The following table gives the Fermi velocity and density of states near the Fermi level of 12 crystals that contain phosphorus, as calculated with HSE06 in VASP 6.6.1. The crystal structures had been relaxed beforehand with r2SCAN. The mean atomic mass given in the table was not a result of the calculations but followed directly from the chemical formula.

```
crystal	structure	mean Fermi velocity (×10⁵ m/s)	DOS within 0.2 eV of the Fermi level (states/eV per atom)	mean atomic mass (u)
BP	WC type	18.0	0.25	20.89
BSbAsP	R3m	15.4	0.19	59.62
AlP	WC type	14.1	0.23	28.98
GaP	WC type	13.0	0.30	50.35
BP	NiAs type	12.7	0.20	20.89
InBAsP	R3m	9.2	0.19	57.88
GaP	NiAs type	8.8	0.25	50.35
MoP	WC type	8.1	0.29	63.46
MoP	NiAs type	7.8	0.32	63.46
AlP	rock salt	7.2	0.25	28.98
MoP	rock salt	5.6	0.90	63.46
ZrPbPI	R3m	4.2	0.32	114.07
```

In most cases, a higher Fermi velocity was accompanied by a lower density of states near the Fermi level. This did not hold for BP (WC type) and InBAsP. The Fermi velocity of BP (WC type), 18.0 ×10⁵ m/s, exceeded that of InBAsP, 9.2 ×10⁵ m/s, but the density of states near the Fermi level of BP (WC type) was higher, at 0.25 states/eV per atom against 0.19 states/eV per atom. The highest Fermi velocity in the table was found for BP (WC type) (18.0 ×10⁵ m/s), the lowest for ZrPbPI (4.2 ×10⁵ m/s). The series BP (WC type) 18.0 ×10⁵ m/s, AlP (WC type) 14.1 ×10⁵ m/s, GaP (WC type) 13.0 ×10⁵ m/s showed a Fermi velocity that fell with each step down the group.